Using r2SCAN in VASP 6.6.1, we calculated the volume per atom and minimum direct gap of 11 crystals of three elements, which the table below summarizes.

| crystal | volume per atom (Å³) | minimum direct gap (eV) |
|---|---|---|
| CsAsI4 (Cmmm) | 50.36 | 1.2 |
| Cd4Te3Se (Pmm2) | 33.58 | 1.0 |
| K3ScCl6 (Fm-3m) | 31.30 | 4.6 |
| K2CdCl4 (I4/mmm) | 30.06 | 4.2 |
| SnPb3Se4 (C2/m) | 28.94 | 0.4 |
| NaBCl4 (Cmcm) | 23.70 | 6.6 |
| TiRuTe (half-Heusler) | 18.97 | 1.6 |
| WMoO6 (P4cc) | 13.57 | 1.2 |
| NaAuO2 (C2/m) | 13.30 | 1.9 |
| ZrZnN2 (P3m1) | 12.31 | 3.1 |
| Yb2Ti2O7 (Fd-3m) | 11.31 | 3.1 |

Values of the volume per atom lie between 11.31 Å³, for Yb2Ti2O7, and 50.36 Å³, for CsAsI4. No systematic trend connects the minimum direct gap with the volume per atom in the table. Separating the 3 crystals that contain oxygen from the rest gives a mean volume per atom of 12.73 Å³ for this group and 28.65 Å³ for the remainder.